This memo collects calculated mean nearest-neighbour distance and interlayer binding energy for 11 sheets that contain selenium. The calculations were run with PET-OMAD-S+D3(BJ) in UPET 0.3.1.

| crystal | form | mean nearest-neighbour distance (Å) | binding energy of the two layers (J/m²) |
|---|---|---|---|
| Al2SeS | parallel, Se over S | 2.369 | 0.303 |
| MoSeS | parallel, Se over a hollow | 2.423 | 0.873 |
| GaSe | turned 180°, Se over Se | 2.429 | 0.330 |
| PtSe2 | turned 180°, Se over a deeper Se | 2.487 | 0.837 |
| MoSe2 | turned 180°, Se over Se | 2.503 | 0.577 |
| ZnSnSe2 | parallel, Se over Se | 2.529 | 0.362 |
| GaInSe2 | parallel, Se over Ga | 2.537 | 0.479 |
| In2SeS | turned 180°, S over Se | 2.567 | 0.305 |
| SnSeS | turned 180°, S over Se | 2.613 | 0.317 |
| Sb2TeSe2 | parallel, Se over Te | 2.844 | 0.710 |
| Bi2Te2Se | turned 180°, Te over Se | 3.010 | 0.644 |

The highest interlayer binding energy in the table belongs to MoSeS (0.873 J/m²), and the lowest belongs to Al2SeS (0.303 J/m²). In this table, the mean nearest-neighbour distance and the interlayer binding energy show no clear relation to each other. The mean nearest-neighbour distance of PtSe2 (2.487 Å) is close to that of MoSe2 (2.503 Å), but the interlayer binding energy is clearly different, at 0.837 J/m² against 0.577 J/m².